Computed mean nearest-neighbour distance and surface energy for films that contain tellurium

The table lists the mean nearest-neighbour distance and surface energy of 8 films that contain tellurium, calculated with CHGNet 0.3.0 in the chgnet package.

| crystal | crystal structure | film | mean nearest-neighbour distance (Å) | surface energy (J/m²) |
|---|---|---|---|---|
| MgCdTe2(11-20) | R3m | 7.0 Å | 2.74 | 0.1 |
| NiTe(10-10) | NiAs type | 3.4 Å | 2.60 | 0.5 |
| MnPdTe2(10-10) | P-3m1 | 3.6 Å | 2.74 | 0.2 |
| GaAuTeS(11-20) | R3m | 4.3 Å | 2.40 | 0.0 |
| SnPbTeSe(11-20) | R3m | 4.4 Å | 2.82 | 0.1 |
| SnPbTe2(110) | P4/mmm | 9.6 Å | 3.12 | 0.1 |
| FeTe(10-10) | NiAs type | 3.6 Å | 2.63 | 0.4 |
| CdHgTeS(11-20) | P3m1 | 8.7 Å | 2.60 | 0.1 |

SnPbTe2(110) has the largest mean nearest-neighbour distance (3.12 Å) and GaAuTeS(11-20) the smallest mean nearest-neighbour distance (2.40 Å). Compared across the table, surface energy and mean nearest-neighbour distance follow no evident pattern.